**Sheets that contain bismuth: ionisation energy, minimum direct gap and electron affinity**

This table covers ionisation energy, minimum direct gap and electron affinity for 13 sheets that contain bismuth. The numbers come from calculations. They were run in GPAW 26.7.0 with HSE06@PBE. A separate method was used for the structures. They were relaxed with r2SCAN+D3(BJ) first.

| crystal | form | ionisation energy (eV) | minimum direct gap (eV) | electron affinity (eV) |
|---|---|---|---|---|
| Bi2Te3 | single layer | 5.65 | 1.68 | 4.2 |
| BiSb3Se6 | 2 layers | 5.54 | 0.75 | 4.8 |
| Bi2Te2S | turned 180°, Te over S | 5.43 | 1.11 | 4.4 |
| Bi2Sb2Te5Se | 3 layers | 5.03 | 0.61 | 4.4 |
| Bi2TeSe2 | 3 layers | 5.86 | 1.25 | 4.6 |
| Bi2S3 | 2 layers | 6.53 | 1.42 | 5.1 |
| SrBiS2F | 2 layers | 5.42 | 1.06 | 4.3 |
| BiBrO | 3 layers | 7.75 | 3.46 | 4.6 |
| BiSbS2I2 | 2 layers | 6.11 | 2.35 | 3.8 |
| BiIO | 3 layers | 6.83 | 2.67 | 4.5 |
| BiSbTeSe2 | single layer | 5.83 | 1.58 | 4.5 |
| LuBiS2O | 2 layers | 4.99 | 0.92 | 4.1 |
| Bi2S2O | 2 layers | 5.21 | 1.07 | 4.2 |

The top value of the minimum direct gap belongs to BiBrO: 3.46 eV. The bottom value belongs to Bi2Sb2Te5Se: 0.61 eV. The ionisation energy tends to follow the minimum direct gap. Crystals whose minimum direct gap is larger mostly have an ionisation energy that is higher. Bi2S2O and BiSb3Se6 break this trend. Bi2S2O has the larger minimum direct gap of the two, 1.07 eV against 0.75 eV. Yet its ionisation energy is lower: 5.21 eV against 5.54 eV. Consider the crystals that contain oxygen. There are 4 of them. On average their minimum direct gap is 2.03 eV, against 1.31 eV for the others.